Crystals that contain beryllium and their calculated volume per atom and density

In the table below are the volume per atom and density of 18 crystals that contain beryllium. These values were not taken from elsewhere but calculated by us with PBE in VASP. We list the mean atomic mass only for reference, since it follows from the chemical formula and not from the calculations.

| crystal | volume per atom (Å³) | mean atomic mass (u) | density (g/cm³) |
|---|---|---|---|
| BeH4 (P4/mmm) | 6.1 | 2.6 | 0.71 |
| Be3H2 (Fmmm) | 8.8 | 5.8 | 1.10 |
| LiBe4 (Cmmm) | 10.9 | 8.6 | 1.31 |
| NaBe (Fd-3m) | 17.1 | 16.0 | 1.55 |
| Be2P (R3m) | 12.6 | 16.3 | 2.15 |
| KNaBe3 (P4mm) | 19.1 | 17.8 | 1.55 |
| BeAl (NiAs type) | 13.3 | 18.0 | 2.25 |
| Mg3BeS (P-6m2) | 19.5 | 22.8 | 1.94 |
| Be2GeN2 (P-4m2) | 11.1 | 23.7 | 3.57 |
| Be2CdO3 (P4/mmm) | 8.8 | 29.7 | 5.59 |
| Be3SnCl2 (P6/mmm) | 19.7 | 36.1 | 3.04 |
| PrBe3Si (I-4m2) | 14.6 | 39.2 | 4.46 |
| Be3Te2S (R-3m) | 16.7 | 52.4 | 5.22 |
| TbBeC (P-6m2) | 12.5 | 60.0 | 7.96 |
| K2BePd2 (I4/mmm) | 27.2 | 60.0 | 3.66 |
| Yb2Be2SiS2 (Immm) | 23.0 | 65.2 | 4.72 |
| ZnBe3Te4 (I4/mmm) | 20.6 | 75.4 | 6.07 |
| BeCd4Te (P3m1) | 24.4 | 97.7 | 6.66 |

As the density becomes higher, the mean atomic mass generally becomes higher as well, though a few crystals may depart from this pattern. The comparison between Be2CdO3 and K2BePd2 runs the other way. Although the density of Be2CdO3 is higher, at 5.59 g/cm³ against 3.66 g/cm³, its mean atomic mass is lower, at 29.7 u against 60.0 u.

Although the atoms of K2BePd2 are heavier, it is the less dense of the two because they take up more room, with a volume per atom of 27.2 Å³ against 8.8 Å³ for Be2CdO3. Since density is the mean atomic mass divided by the volume per atom, the larger volume accounts for the result. The density ranges from 0.71 g/cm³ for BeH4 up to 7.96 g/cm³ for TbBeC. If we group together the 3 crystals that contain tellurium, their mean density comes to 5.98 g/cm³, while the other crystals average 3.04 g/cm³. Since PBE typically overestimates volumes slightly, the densities it gives are slightly lower than measured.